## Results for crystals of space group P-6: density and lattice parameter a

The table lists 8 crystals of space group P-6 with their density and lattice parameter a. All values were calculated with LDA in Quantum ESPRESSO.

| crystal | density (g/cm³) | a (Å) |
|---|---|---|
| Ta2VN3 | 12.240 | 5.05 |
| Ti3Co3Si2Ge | 6.670 | 5.96 |
| Mg4AsBr4Cl | 3.325 | 7.54 |
| Ta2RuN3 | 12.883 | 5.07 |
| V3Al3N8 | 3.379 | 7.97 |
| Zr2Ru2AsP | 8.895 | 6.41 |
| Ta2WN3 | 14.990 | 5.12 |
| Zr6FeTeS | 7.557 | 7.48 |

On the whole, the density is lower where the lattice parameter a is larger. This is a tendency, not a law. Compare Ta2WN3 and Ta2VN3. The lattice parameter a of Ta2WN3 is larger, at 5.12 Å against 5.05 Å. Yet its density is higher: 14.990 g/cm³ against 12.240 g/cm³. Consider the 3 crystals that contain tantalum. Their mean lattice parameter a is 5.08 Å. The remaining crystals average 7.07 Å.